This table collects 15 films with (110) faces. Their surface energy and mean nearest-neighbour distance were calculated with UPET 0.3.1 at the PET-OMat-S level.

| crystal | crystal structure | film | surface energy (J/m²) | mean nearest-neighbour distance (Å) |
|---|---|---|---|---|
| MnIrB4(110) | Pmm2 | 9.7 Å | 1.8 | 1.8485 |
| CaGa2C2(110) | P2/m | 10.2 Å | −0.1 | 2.0311 |
| FeNiP4(110) | P2/m | 7.5 Å | 0.9 | 2.1907 |
| NiPdSi(110) | half-Heusler | 7.8 Å | 1.3 | 2.3493 |
| BaFe2S3(110) | Cmcm | 13.6 Å | 0.2 | 2.3618 |
| ZnSe(110) | zinc blende | 18.3 Å | 0.3 | 2.4571 |
| TiSnSe4(110) | Imma | 10.6 Å | 0.2 | 2.5354 |
| CoOsSb4(110) | P2/m | 5.6 Å | 0.5 | 2.5415 |
| TiMnRhGe(110) | F-43m | 12.6 Å | 1.8 | 2.5587 |
| NiPt(110) | P4/mmm | 7.7 Å | 2.1 | 2.5993 |
| Al3NiAg2(110) | P4/mmm | 8.4 Å | 1.0 | 2.6256 |
| MnZn(110) | CsCl type | 4.2 Å | 1.3 | 2.6432 |
| Ag4TeSe5(110) | I4/m | 18.5 Å | 0.3 | 2.7106 |
| Th(110) | fcc | 10.5 Å | 1.1 | 3.4471 |
| KTlI2(110) | P4/mmm | 15.3 Å | 0.1 | 3.6191 |

In this table, mean nearest-neighbour distance and surface energy do not appear to be related in any clear way. The mean nearest-neighbour distance spans from 1.8485 Å for MnIrB4(110) up to 3.6191 Å for KTlI2(110). Although TiSnSe4(110) and TiMnRhGe(110) match closely in mean nearest-neighbour distance, at 2.5354 Å and 2.5587 Å, they differ clearly in surface energy, at 0.2 J/m² and 1.8 J/m².